# Calculated ionisation energy and band gap of films that contain bismuth

The table below lists the ionisation energy and band gap of 7 films that contain bismuth, all calculated with PBEsol in VASP.

| crystal | crystal structure | film | ionisation energy (eV) | band gap (eV) |
|---|---|---|---|---|
| CuBiS2(100) | Pnma | 9.2 Å | 4.37 | 0.361 |
| In5BiSb4(11-20) | R3m | 9.3 Å | 4.48 | 0.643 |
| Ge2BiSbTe5(010) | Cm | 6.0 Å | 4.50 | 0.633 |
| K3Na2Bi5S10(11-20) | – | 10 Å, Na at the surface | 4.80 | 1.094 |
| AlBiO3(11-20) | R-3 | 10.1 Å | 5.85 | 2.546 |
| Bi2O3(001) | Pccn | 8.4 Å | 6.40 | 1.721 |
| BiAsO4(001) | I4_1/a | 8.7 Å | 7.28 | 2.662 |

Crystals with a larger band gap tend to have a higher ionisation energy as well. Not every pair follows the trend. Compare In5BiSb4(11-20) and Ge2BiSbTe5(010): the band gap is 0.643 eV for In5BiSb4(11-20) and 0.633 eV for Ge2BiSbTe5(010), while the ionisation energy is 4.48 eV and 4.50 eV, so here the ionisation energy is lower for the crystal whose band gap is larger. Of all the crystals here, BiAsO4(001) has the largest band gap (2.662 eV), while CuBiS2(100) has the smallest (0.361 eV).